**The Young's modulus and transverse speed of sound of crystals of space group Imm2 that contain phosphorus**

Calculations with PBEsol in VASP 6.6.1 give the Young's modulus and transverse speed of sound of the 9 crystals of space group Imm2 that contain phosphorus collected in the table.

| crystal | Young's modulus (GPa) | transverse speed of sound (km/s) |
|---|---|---|
| Al5As2P3 | 109.8 | 3.84 |
| Nb2AsP | 272.6 | 3.82 |
| AlGa2AsP2 | 119.0 | 3.45 |
| In5As4P | 71.1 | 2.25 |
| Ga2In3AsP4 | 94.4 | 2.78 |
| AlIn2SbP2 | 78.7 | 2.57 |
| Al5SbAs2P2 | 98.3 | 3.38 |
| AlGa4As4P | 110.0 | 3.04 |
| Ta2AsP | 287.3 | 3.08 |

The transverse speed of sound ranges from 2.25 km/s for In5As4P to 3.84 km/s for Al5As2P3. On the whole, the transverse speed of sound is higher where the Young's modulus is higher, though the tendency is not without exceptions.

Compare Ta2AsP with Al5As2P3. The Young's modulus of Ta2AsP is 287.3 GPa, that of Al5As2P3 109.8 GPa, and yet the transverse speed of sound of Ta2AsP (3.08 km/s) is lower than that of Al5As2P3 (3.84 km/s). Another counter-example is provided by AlGa4As4P and Al5SbAs2P2. Of the two, AlGa4As4P has the higher Young's modulus (110.0 GPa against 98.3 GPa), but its transverse speed of sound (3.04 km/s) is lower than that of Al5SbAs2P2 (3.38 km/s). Although Al5As2P3 and AlGa4As4P are almost alike in Young's modulus (109.8 GPa against 110.0 GPa), they are clearly apart in transverse speed of sound, with 3.84 km/s and 3.04 km/s.